Density and volume per atom in crystals of four elements

The table lists the density and volume per atom of 14 crystals of four elements, calculated with LDA in the unnamed plane-wave code.

```
crystal        structure  density (g/cm³)  volume per atom (Å³)
Fe3NiPtRu           P3m1            12.30                 11.76
Zr3Hf3C2N2            Pm            10.17                 14.07
GaBiTeO2            I4mm             8.69                 16.75
BaTaNb2O6           Amm2             7.92                 12.57
GaAgSeO              R3m             7.66                 14.76
Ge2Pb2Te3Se3          Cm             7.44                 26.31
LaBiTe2O          P4/nmm             7.41                 27.73
Co2PdIrSi8          P2/m             6.50                 13.65
SrCaSn2O6         P4/mmm             5.99                 12.79
ZrSiGe2O8           Imm2             5.66                  9.59
Ga2In2Sb3P         P-42m             5.63                 28.24
Ga4Hg11P4Cl16       C2/m             5.50                 27.41
LiGaSeS             P3m1             3.92                 19.87
Li2S3N2O3             C2             2.46                 12.57
```

With 12.30 g/cm³, Fe3NiPtRu shows the highest density of the crystals listed, whereas Li2S3N2O3 shows the lowest density, 2.46 g/cm³. Sorting the crystals by volume per atom does not produce any clear ordering in density. For a crystal, the density in g/cm³ equals 1.6605 times the mean atomic mass in u divided by the volume per atom in Å³.